# Crystals of space group R-3m that contain oxygen: mean nearest-neighbour distance and effective hole mass

We calculated the mean nearest-neighbour distance and effective hole mass of 18 crystals of space group R-3m that contain oxygen with r2SCAN, using VASP. The table collects the results. The column with the mean atomic mass needs no calculation. The formula fixes it.

```json
[
  {"crystal": "LuAl2CNO", "mean nearest-neighbour distance (Å)": 1.986, "mean atomic mass (u)": 45.2, "hole mass (mₑ)": 0.441},
  {"crystal": "Sc3AlCd2O8", "mean nearest-neighbour distance (Å)": 2.037, "mean atomic mass (u)": 36.8, "hole mass (mₑ)": 0.950},
  {"crystal": "LiCrO2", "mean nearest-neighbour distance (Å)": 2.033, "mean atomic mass (u)": 22.7, "hole mass (mₑ)": 3.497},
  {"crystal": "Tl2CdSe2O6", "mean nearest-neighbour distance (Å)": 1.983, "mean atomic mass (u)": 70.5, "hole mass (mₑ)": 1.317},
  {"crystal": "SrCa2P2O8", "mean nearest-neighbour distance (Å)": 1.737, "mean atomic mass (u)": 27.5, "hole mass (mₑ)": 1.957},
  {"crystal": "Y4HfSi3O14", "mean nearest-neighbour distance (Å)": 1.911, "mean atomic mass (u)": 38.3, "hole mass (mₑ)": 1.581},
  {"crystal": "Sc3Zn2AlO8", "mean nearest-neighbour distance (Å)": 1.987, "mean atomic mass (u)": 30.0, "hole mass (mₑ)": 1.018},
  {"crystal": "HfTiO4", "mean nearest-neighbour distance (Å)": 2.098, "mean atomic mass (u)": 48.4, "hole mass (mₑ)": 0.648},
  {"crystal": "Ti3Cd2O8", "mean nearest-neighbour distance (Å)": 1.988, "mean atomic mass (u)": 38.2, "hole mass (mₑ)": 1.973},
  {"crystal": "Zr4HfO10", "mean nearest-neighbour distance (Å)": 2.193, "mean atomic mass (u)": 46.9, "hole mass (mₑ)": 0.715},
  {"crystal": "Mg3Zn2O5", "mean nearest-neighbour distance (Å)": 2.104, "mean atomic mass (u)": 28.4, "hole mass (mₑ)": 1.128},
  {"crystal": "La4HfTi3O14", "mean nearest-neighbour distance (Å)": 2.072, "mean atomic mass (u)": 50.1, "hole mass (mₑ)": 0.693},
  {"crystal": "InAg7O4", "mean nearest-neighbour distance (Å)": 2.100, "mean atomic mass (u)": 77.8, "hole mass (mₑ)": 0.359},
  {"crystal": "LaMgPO", "mean nearest-neighbour distance (Å)": 2.447, "mean atomic mass (u)": 52.5, "hole mass (mₑ)": 0.718},
  {"crystal": "LuTlO2", "mean nearest-neighbour distance (Å)": 2.415, "mean atomic mass (u)": 102.8, "hole mass (mₑ)": 0.593},
  {"crystal": "HfSnO4", "mean nearest-neighbour distance (Å)": 2.174, "mean atomic mass (u)": 60.2, "hole mass (mₑ)": 1.097},
  {"crystal": "Mg3ZnSi2O8", "mean nearest-neighbour distance (Å)": 1.779, "mean atomic mass (u)": 23.0, "hole mass (mₑ)": 1.398},
  {"crystal": "Ca3Mn2O8", "mean nearest-neighbour distance (Å)": 1.828, "mean atomic mass (u)": 27.5, "hole mass (mₑ)": 2.094}
]
```

- Crystals with a larger effective hole mass mostly have a lower mean atomic mass.
- Tl2CdSe2O6 and LuAl2CNO go against this. Tl2CdSe2O6 has the larger effective hole mass, 1.317 mₑ to 0.441 mₑ, while its mean atomic mass of 70.5 u is higher than the 45.2 u of LuAl2CNO.
- The effective hole mass ranges from 0.359 mₑ for InAg7O4 up to 3.497 mₑ for LiCrO2.